**Computed effective electron mass, effective hole mass and minimum direct gap of crystals of space group Cm**

Each row is one of 7 crystals of space group Cm. The columns hold effective electron mass, effective hole mass and minimum direct gap. The values come from optB88-vdW calculations run in CP2K 2026.2. The crystal structures were relaxed with r2SCAN before these calculations.

```
crystal      electron mass (mₑ)  hole mass (mₑ)  minimum direct gap (eV)
Cd2Bi2S4IBr               0.326            1.47                    1.797
Al5GaAs6                  0.121            0.21                    1.514
Zn2Cd3Se2S3               0.102            0.25                    0.935
ScGaIn4N6                 0.142            0.39                    0.902
Al5GaSb6                  0.097            0.15                    0.895
AlGaIn4N6                 0.083            0.26                    0.645
GaIn4BN6                  0.086            0.24                    0.606
```

A larger effective electron mass tends to go with a larger minimum direct gap. ScGaIn4N6 and Al5GaAs6 run against this tendency. The effective electron mass of ScGaIn4N6 is larger, at 0.142 mₑ against 0.121 mₑ. Yet its minimum direct gap is smaller, at 0.902 eV against 1.514 eV. The mean minimum direct gap is 0.718 eV for the 3 crystals that contain indium. For the remaining crystals it is 1.285 eV. The minimum direct gap ranges from 0.606 eV for GaIn4BN6 to 1.797 eV for Cd2Bi2S4IBr.